The table below covers 8 crystals that contain gallium. The density, volume per atom and formation energy in it were calculated with revPBE+D3(BJ), using the unnamed plane-wave code.

| crystal | structure | density (g/cm³) | volume per atom (Å³) | formation energy (eV/atom) |
|---|---|---|---|---|
| AlGa2InSb4 | Pm | 5.32 | 30.0 | −0.01 |
| AlGa2InSb3As | Pm | 5.28 | 28.4 | −0.04 |
| GaInSbAs | Cm | 5.59 | 28.3 | −0.08 |
| AlGa2InSb2As2 | Pm | 5.23 | 26.8 | −0.10 |
| AlGa2InSbAs3 | Pm | 5.16 | 25.2 | −0.18 |
| GaInAsP | Cm | 5.06 | 23.8 | −0.19 |
| AlGa2InAs4 | Pm | 5.06 | 23.8 | −0.23 |
| GaInAsN | Cm | 6.17 | 18.4 | 0.09 |

Take the 5 crystals that contain aluminium. Their mean density is 5.21 g/cm³. For the remaining crystals it's 5.61 g/cm³. So density and formation energy tend to rise together, and a higher density generally means a higher formation energy. Not every crystal fits, though. GaInSbAs has a density of 5.59 g/cm³ against 5.32 g/cm³ for AlGa2InSb4, but its formation energy, at −0.08 eV/atom, is lower than the −0.01 eV/atom of AlGa2InSb4.

These calculations do not settle whether the crystals can be made. Some of them have only ever existed on paper.